### The density of states near the Fermi level and formation energy of crystals that contain tungsten

The table lists the density of states near the Fermi level and formation energy of 14 crystals that contain tungsten. The values were calculated with vdW-DF-cx in VASP 6.6.1. The mean atomic mass comes from the formula alone, not from the calculations.

```
crystal	DOS within 0.2 eV of the Fermi level (states/eV per atom)	formation energy (eV/atom)	mean atomic mass (u)
NbWS4 (P-6m2)	0.421	-1.064	67.5
Zr2WSi2 (P4/mbm)	0.337	-0.779	84.5
AlWN2 (P3m1)	0.677	-0.746	59.7
TaWSe4 (P-6m2)	0.420	-0.674	113.4
Ta3WC4 (Pmmm)	0.358	-0.475	96.8
TaRh6W (P4/mmm)	0.571	-0.432	122.8
Pt2W (Immm)	0.558	-0.364	191.3
WN (WC type)	0.500	-0.318	98.9
WN (wurtzite)	0.676	-0.217	98.9
TaCo6W (P4/mmm)	0.930	-0.200	89.8
WN (NiAs type)	0.662	-0.066	98.9
Co3Ni3PtW (P-4m2)	1.086	-0.047	91.5
TaAl6W (P4/mmm)	0.602	-0.042	65.8
WN (zinc blende)	0.927	0.100	98.9
```

The table shows a tendency. The higher the density of states near the Fermi level, the higher the formation energy, in most cases. AlWN2 and WN (WC type) are an exception. AlWN2 has the higher density of states near the Fermi level (0.677 states/eV per atom against 0.500 states/eV per atom). Yet its formation energy is lower, at −0.746 eV/atom against −0.318 eV/atom. Of the crystals in the table, Co3Ni3PtW has the highest density of states near the Fermi level, at 1.086 states/eV per atom. Zr2WSi2 has the lowest, at 0.337 states/eV per atom.